### Table of lattice parameter a and band gap for crystals of space group Ima2 that contain tellurium

Values of lattice parameter a and band gap for 9 crystals of space group Ima2 that contain tellurium follow. They were calculated with r2SCAN in VASP. The mean atomic mass requires no calculation, only the formula.

```
crystal     mean atomic mass (u)  a (Å)  band gap (eV)
TeSeO4                     45.09   6.74          3.338
Ga2TeSe                    86.50   6.46          0.429
MgSnTeSe                   87.40   7.03          0.527
In2TeO                     93.31   6.24          0.852
In2TeS                     97.32   6.85          0.183
Cd2TeSe                   107.85   8.98          0.767
GaAgTe2                   108.20   8.92          0.000
CdSnTeSe                  109.42   7.14          0.355
NbAg3Te3Se                109.79   8.87          1.234
```

The lattice parameter a is largest for Cd2TeSe (8.98 Å) and smallest for In2TeO (6.24 Å). On the whole, the lattice parameter a is larger where the mean atomic mass is higher. The trend does not hold for In2TeO and TeSeO4. In2TeO has the higher mean atomic mass, 93.31 u against 45.09 u, but its lattice parameter a is smaller, 6.24 Å against 6.74 Å. CdSnTeSe and NbAg3Te3Se have nearly the same mean atomic mass (109.42 u and 109.79 u) but a clearly different lattice parameter a (7.14 Å and 8.87 Å).